## Computed densities of selected crystals that contain aluminium

Listed are 16 crystals that contain aluminium together with their densities. The values were calculated in VASP 6.6.1 with PBE+D4. The mean atomic mass is included for reference. It is derived from the composition, not calculated.

```
crystal             mean atomic mass (u)  density (g/cm³)
AlGa2N3 (P3m1)                     34.74              5.2
Li2ZnAl (F-43m)                    26.56              3.0
AlSb (Pa-3)                        74.37              4.7
AlAs (zinc blende)                 50.95              3.7
AlGa2As3 (Imm2)                    65.20              4.8
LiAl (Fd-3m)                       16.96              1.8
AlSb (wurtzite)                    74.37              4.2
AlGa2Sb3 (P3m1)                    88.62              5.1
AlIn2As3 (Imm2)                    80.23              5.0
AlGaIn2As4 (Pmm2)                  78.25              5.1
Al2SeS (P-3m1)                     41.25              3.0
NaAlTe2 (I4/mcm)                   76.29              4.6
Li2ZnAl (Pmma)                     26.56              3.0
Al2SeS (P3m1)                      41.25              3.0
GaAlAs2 (Pmc2_1)                   61.64              4.5
Al2AsP (R3m)                       39.96              3.1
```

With 5.2 g/cm³, AlGa2N3 shows the highest density of the set, while LiAl, with 1.8 g/cm³, shows the lowest. Crystals with a higher density tend, on the whole, to have a higher mean atomic mass as well. AlGa2N3 and AlSb (wurtzite) illustrate that the relation is not strict: AlGa2N3 has the higher density of the two (5.2 g/cm³ against 4.2 g/cm³), yet the lower mean atomic mass (34.74 u against 74.37 u). Although its atoms are heavier, AlSb (wurtzite) is the less dense of the two, because they take up more room: a volume per atom of 29.1 Å³ against 11.1 Å³ for AlGa2N3.